The table lists lattice parameter b and mean nearest-neighbour distance for 9 crystals of space group Pmn2_1 that contain arsenic, calculated at the PBE level with CP2K 2026.2.

```
crystal   b (Å)  mean nearest-neighbour distance (Å)
FeSbAs     5.58                                 2.45
AlNiPtAs   5.56                                 2.47
Al2AsP     7.95                                 2.41
Al2SbAs    8.49                                 2.54
AlTlAsP    7.32                                 2.50
Al2AsN     7.43                                 2.04
Ca6AsPN2   6.74                                 2.53
TaNbAsP    6.76                                 2.56
AlInAsP    7.20                                 2.48
```

No clear link between lattice parameter b and mean nearest-neighbour distance appears among these crystals. The 6 crystals that contain aluminium have a mean lattice parameter b of 7.33 Å, the others one of 6.36 Å.